## Germanium-doped crystals: substitution energy, distance to the site's neighbours and change in volume per atom

This entry collects the substitution energy, distance to the site's neighbours and change in volume per atom of 9 germanium-doped crystals. The values are results of PET-MAD-S 1.6 calculations performed with UPET.

| crystal | crystal structure | defect | substitution energy (eV) | mean distance to neighbours (Å) | change in volume (%) |
|---|---|---|---|---|---|
| WSi2 | I4/mmm | Ge-doped, cell of 27 atoms | 5.074 | 2.68 | 2.115 |
| HfC | rock salt | Ge-doped, cell of 32 atoms | 2.884 | 2.50 | 3.378 |
| Al3Sb2P | Imm2 | Ge-doped, cell of 30 atoms | 1.589 | 2.45 | 1.031 |
| Al2GaP3 | C222 | Ge-doped, cell of 24 atoms | 1.537 | 2.36 | -0.181 |
| In4SbAs2P | P3m1 | Ge-doped, cell of 32 atoms | 1.012 | 2.60 | 0.475 |
| Ga3AlAs4 | Pmm2 | Ge-doped, cell of 32 atoms | 0.958 | 2.46 | 0.354 |
| InAlSb2 | P-4m2 | Ge-doped, cell of 32 atoms | 0.703 | 2.54 | -1.376 |
| VGaC2 | P3m1 | Ge-doped, cell of 32 atoms | -0.583 | 1.99 | -0.352 |
| Cu3AsSe4 | I-42m | Ge-doped, cell of 32 atoms | -0.952 | 2.41 | -0.393 |

Crystals with a higher substitution energy tend, on the whole, to have a larger change in volume per atom as well. Compare Ge-doped WSi2 and Ge-doped HfC: the substitution energy is higher for Ge-doped WSi2 (5.074 eV against 2.884 eV), whereas the change in volume per atom of Ge-doped WSi2 is smaller (2.115 % against 3.378 %). This does not follow the tendency.

Only neutral defects are treated, and the pure elements serve as the reservoirs with which atoms are exchanged.